Calculated maximum atomic spin moment and maximum gap near the Fermi level for point defects in crystals that contain barium

The table lists 7 point defects in crystals that contain barium with their maximum atomic spin moment and maximum gap near the Fermi level. All values were calculated with PBEsol in CP2K. The structures used here come from an earlier relaxation with PBE.

```
crystal     crystal structure                                                                            defect  max. spin moment of an atom (μB)  max. gap near the Fermi level (eV)
Ba2ZrTiO6               Fm-3m                                                                           16.7% N                              0.86                               1.079
BaTiO3               P6_3/mmc                                                        Fe-doped, cell of 30 atoms                              3.42                               0.502
BaS                 rock salt                                                                           12.5% N                              0.97                               1.222
BaSn2PbF8                   –                                  F vacancy (site 4 of 4), sheet, cell of 23 atoms                              0.92                               2.663
BaZrO3       cubic perovskite                                                                            25% Fe                              3.48                               0.912
Ba2ZnHgO4              P4/mmm  O vacancy (6-fold site), +2% biaxial strain in the (001) plane, cell of 31 atoms                              0.00                               0.547
BaLi4Se2I2             P4/mmm                                                        Bi-doped, cell of 36 atoms                              0.82                               0.342
```

At the top of the range lies BaZrO3 with 25% Fe, with a maximum atomic spin moment of 3.48 μB. At the bottom lies the O vacancy in Ba2ZnHgO4, with 0.00 μB. The table gives no sign of a clear link between the maximum gap near the Fermi level and the maximum atomic spin moment.